## Calculated volume per atom, elastic constant C12, elastic constant C11 and shear modulus of crystals of three elements

Below are 13 crystals of three elements. Their volume per atom, elastic constant C12, elastic constant C11 and shear modulus were computed at the MACE-MPA-0 level with MACE 0.3.16.

| crystal | structure | volume per atom (Å³) | C12 (GPa) | C11 (GPa) | shear modulus (GPa) |
|---|---|---|---|---|---|
| CsTaCl3 | P6_3/mmc | 27.8 | 9.8 | 20.47 | 9 |
| Ba3PbS4 | Pm-3m | 32.0 | 18.7 | 91.96 | 25 |
| LiAlTe2 | R3m | 30.1 | 22.5 | 45.80 | 12 |
| Cd2TeS | R3m | 31.3 | 29.4 | 62.29 | 14 |
| Hg6SeS5 | P3m1 | 27.8 | 39.9 | 66.23 | 14 |
| Mn2Zn3Ni | P4/mmm | 13.1 | 52.1 | 181.57 | 52 |
| Si20SnC3 | P3m1 | 18.4 | 58.7 | 122.63 | 34 |
| MoSiGe | P4mm | 14.5 | 109.4 | 383.04 | 142 |
| HfZn2O4 | spinel | 12.1 | 120.5 | 181.06 | 46 |
| SiSn2N4 | spinel | 11.6 | 122.7 | 342.93 | 123 |
| CoNi4Si10 | R-3m | 13.3 | 136.9 | 255.54 | 56 |
| TaNbN | P31m | 13.7 | 206.8 | 426.10 | 99 |
| NbVN2 | P321 | 10.5 | 251.1 | 380.99 | 79 |

The largest volume per atom in the table belongs to Ba3PbS4, at 32.0 Å³. The smallest belongs to NbVN2, at 10.5 Å³. Next we compare the volume per atom with the elastic constant C12. Crystals with a larger volume per atom mostly have a lower elastic constant C12. An exception to the trend: TaNbN has a larger volume per atom than HfZn2O4 (13.7 Å³ against 12.1 Å³), but a higher elastic constant C12 (206.8 GPa against 120.5 GPa). Split the table into two groups. The 3 crystals that contain sulfur have a mean volume per atom of 30.4 Å³. The others have a mean of 16.5 Å³.